## The degree of spin polarisation near the Fermi level, density of states near the Fermi level and net spin moment per atom of crystals of three elements

The table below lists the degree of spin polarisation near the Fermi level, density of states near the Fermi level and net spin moment per atom of 9 crystals of three elements, all calculated with r2SCAN in GPAW. The crystal structures were relaxed beforehand with PBEsol, a different method from the one used for these values.

```
crystal   structure  degree of spin polarisation (%)  DOS within 0.2 eV of the Fermi level (states/eV per atom)  net moment per atom (μB)
LaMnGa2      P4/mmm                             22.5                                                      0.493                     0.877
Co2BrN         P3m1                             64.3                                                      0.508                     0.988
Mn2FeSb       F-43m                             40.3                                                      0.929                     1.903
CaZrFe4       F-43m                             27.9                                                      0.841                     1.138
TiCoGe        P-62m                             16.8                                                      0.606                     0.132
MnNi2Sn     Heusler                             24.1                                                      0.506                     1.095
Al3Co4Ge       Pmmm                             53.9                                                      0.373                     0.227
Fe2CoNi        Pmma                             70.2                                                      0.828                     1.968
MnAlGe       P4/nmm                             33.9                                                      0.341                     0.717
```

Mn2FeSb has the highest density of states near the Fermi level in the table, at 0.929 states/eV per atom, and MnAlGe the lowest, at 0.341 states/eV per atom. Crystals with a larger net spin moment per atom tend to have a higher density of states near the Fermi level as well, though not in every case. LaMnGa2 and TiCoGe go against this trend. LaMnGa2 has the larger net spin moment per atom (0.877 μB against 0.132 μB), yet its density of states near the Fermi level is lower, at 0.493 states/eV per atom against 0.606 states/eV per atom.